## Crystals that contain oxygen: Young's modulus, electronic permittivity and mean nearest-neighbour distance

The table lists Young's modulus, electronic permittivity and mean nearest-neighbour distance for 8 crystals that contain oxygen. All values were calculated with PBE in VASP.

```
crystal,structure,Young's modulus (GPa),electronic relative permittivity,mean nearest-neighbour distance (Å)
MgZnIn4O8,F-43m,152.41,4.41,2.097
TaNbAs2O10,P4mm,135.45,4.33,1.736
LiInO2,Cmmm,50.40,3.93,2.010
SiSnN2O,Cc,121.23,4.08,1.749
BaCaHf2O6,Pmm2,192.13,4.41,2.168
Ba4SeO3,Pm-3m,75.63,4.69,2.977
SnTeO4,Cmmm,170.71,7.11,2.121
SiO2,C222_1,58.15,2.19,1.620
```

The highest Young's modulus is that of BaCaHf2O6, at 192.13 GPa. The lowest Young's modulus is that of LiInO2, at 50.40 GPa. Electronic permittivity and Young's modulus tend to rise together. Where the electronic permittivity is higher, the Young's modulus is mostly higher. An example that breaks the trend is Ba4SeO3, whose electronic permittivity of 4.69 is higher than the 4.33 of TaNbAs2O10, but whose Young's modulus of 75.63 GPa is lower than the 135.45 GPa of TaNbAs2O10.